For 12 crystals with the antifluorite structure, the density and lattice parameter a were calculated with PBE+D3(BJ) using VASP. The values are given below. The column with the mean atomic mass is derived from the formula, not from the calculated results.

| crystal | density (g/cm³) | mean atomic mass (u) | a (Å) |
|---|---|---|---|
| Be2B | 2.09 | 10 | 4.5 |
| Li2O | 2.14 | 10 | 4.5 |
| Be2C | 2.55 | 10 | 4.3 |
| Mg2Si | 2.07 | 26 | 6.3 |
| Li2Se | 3.08 | 31 | 5.9 |
| Mg2Ge | 3.20 | 40 | 6.3 |
| Mg2Sn | 3.68 | 56 | 6.7 |
| Na2Te | 3.12 | 58 | 7.2 |
| Al2Pt | 8.12 | 83 | 5.9 |
| Rb2Te | 3.27 | 100 | 8.5 |
| In2Pt | 10.75 | 142 | 6.4 |
| In2Au | 9.86 | 142 | 6.6 |

The smallest lattice parameter a is obtained for Be2C (4.3 Å) and the largest lattice parameter a for Rb2Te (8.5 Å). On the whole, lattice parameter a increases along with mean atomic mass: where the mean atomic mass is higher, the lattice parameter a is usually larger too. Exceptions exist, such as In2Pt compared with Na2Te. The mean atomic mass of In2Pt (142 u) is higher than that of Na2Te (58 u), but its lattice parameter a (6.4 Å) is smaller than 7.2 Å.